Densities of states near the Fermi level of crystals that contain silicon

The table holds 10 crystals that contain silicon. It lists their densities of states near the Fermi level. VASP 6.6.1 was used to compute these with SCAN. The structures used here come from a relaxation with r2SCAN. The column for mean atomic mass needs no calculation. It follows directly from the formula.

```
crystal      structure  DOS within 0.2 eV of the Fermi level (states/eV per atom)  mean atomic mass (u)
La3Si2          P4/mbm                                                      1.000                 94.58
Nb3Si            Pm-3n                                                      1.260                 76.70
HfCoNiSi2         Cccm                                                      0.504                 70.46
Si3Ge4Sn2C        Imm2                                                      0.097                 62.42
PtSi4             Ccce                                                      0.086                 61.48
CoNi2Mo2Si4       P3m1                                                      0.425                 53.40
Sr3Al2Si2         Immm                                                      0.267                 53.28
GaSi          wurtzite                                                      0.381                 48.90
TiSi              Pnma                                                      0.277                 37.98
SiC          NiAs type                                                      0.077                 20.05
```

- The density of states near the Fermi level mostly grows with the mean atomic mass. A few crystals may break this pattern.
- Si3Ge4Sn2C and GaSi go against this tendency. Si3Ge4Sn2C has the higher mean atomic mass, 62.42 u against 48.90 u. Yet its density of states near the Fermi level is lower, 0.097 states/eV per atom against 0.381 states/eV per atom.
- The density of states near the Fermi level ranges from 0.077 states/eV per atom to 1.260 states/eV per atom. The low end is SiC. The high end is Nb3Si.